Substitution energy, change in volume per atom and distance to the site's neighbours of arsenic-doped crystals

For 15 arsenic-doped crystals, the substitution energy, change in volume per atom and distance to the site's neighbours were computed at the PET-OMat-S level with UPET 0.3.1. The results are collected in the table.

```
crystal    crystal structure                                                               defect  substitution energy (eV)  change in volume (%)  mean distance to neighbours (Å)
AlN                 wurtzite                                           As-doped, cell of 36 atoms                     5.251                   4.8                            2.266
SiC              zinc blende                                           As-doped, cell of 54 atoms                     2.938                   2.7                            2.196
KNaSe           half-Heusler                                           As-doped, cell of 24 atoms                     2.839                   1.1                            3.220
Zn3SeS2               C222_1                                           As-doped, cell of 24 atoms                     2.119                   1.6                            2.402
Cd4Se3S                P-43m                                           As-doped, cell of 32 atoms                     1.751                   1.0                            2.601
CdAg2SiS4             Pmn2_1                                           As-doped, cell of 32 atoms                     1.633                   0.9                            2.326
PbSnS2                  Pmmm                                           As-doped, cell of 24 atoms                     1.120                   0.2                            2.929
Co2NiSi6               P-3m1                                           As-doped, cell of 36 atoms                     0.807                   0.9                            2.354
PtSe                P4_2/mmc                                           As-doped, cell of 32 atoms                     0.363                   0.0                            2.425
SiGe             zinc blende                                           As-doped, cell of 32 atoms                     0.216                   0.1                            2.466
LiMgP           half-Heusler                                           As-doped, cell of 48 atoms                     0.146                   0.6                            2.645
Ge                   diamond                                           As-doped, cell of 54 atoms                     0.111                   0.3                            2.552
Ge3Sn2                    Cm                                           As-doped, cell of 30 atoms                     0.041                   0.6                            2.639
Si3C                   P-4m2  As-doped, +1.2% biaxial strain in the (001) plane, cell of 32 atoms                    -0.007                  -0.2                            2.342
LaSn3             Cu3Au type                                           As-doped, cell of 32 atoms                    -0.018                  -0.8                            3.359
```

Among the crystals listed, As-doped AlN has the largest change in volume per atom, at 4.8 %, and As-doped LaSn3 the smallest, at -0.8 %. Crystals with a larger change in volume per atom tend to have a higher substitution energy as well. This tendency is not followed by As-doped Ge3Sn2 and As-doped PtSe. Although As-doped Ge3Sn2 has the larger change in volume per atom (0.6 % against 0.0 %), its substitution energy is lower (0.041 eV against 0.363 eV).